Using GPAW with PBEsol, I calculated the density of states near the Fermi level and work function of 16 films that contain platinum, as listed below. The structures were not relaxed in these runs, as that had already been done with PBE.

| crystal | crystal structure | film | DOS within 0.2 eV of the Fermi level (states/eV per atom) | work function (eV) |
|---|---|---|---|---|
| Au3Pt2(111) | – | 12 Å, Pt at the surface | 0.593 | 5.852 |
| AuPt(10-10) | R-3m | 4.9 Å | 0.996 | 5.811 |
| PtRu3(10-10) | – | 9 Å, Pt at the surface | 1.369 | 5.497 |
| PtIrGe2(010) | Pmc2_1 | 12.5 Å | 0.230 | 4.935 |
| Al2PtRh(110) | P4/mmm | 6.6 Å | 0.327 | 4.924 |
| Pt2W10Si15Ge3(010) | – | 12 Å, Pt at the surface | 0.471 | 4.876 |
| PtGe(100) | Pnma | 8.7 Å | 0.451 | 4.874 |
| PdPtSi2(010) | Pmc2_1 | 12.2 Å | 0.447 | 4.851 |
| Cu6Pt(100) | C2/m | 4.3 Å | 0.395 | 4.767 |
| PdPtGe2(010) | Pmn2_1 | 5.8 Å | 0.577 | 4.761 |
| Ti3Ni2PtGe6(110) | – | 10 Å, Pt at the surface | 0.643 | 4.617 |
| Al2Pt(110) | antifluorite | 16.8 Å | 0.457 | 4.592 |
| Hf2CoPtSi2(110) | – | 8 Å, Pt at the surface | 0.768 | 4.345 |
| PtSn4(110) | Ccce | 8.5 Å | 0.483 | 4.220 |
| ZrPtGe2(100) | Pmn2_1 | 8.2 Å | 0.531 | 4.182 |
| Li2PtSb(110) | F-43m | 13.5 Å | 0.345 | 4.084 |

The density of states near the Fermi level did not follow the work function in any clear way here. The density of states near the Fermi level ranged from 0.230 states/eV per atom for PtIrGe2(010) up to 1.369 states/eV per atom for PtRu3(10-10).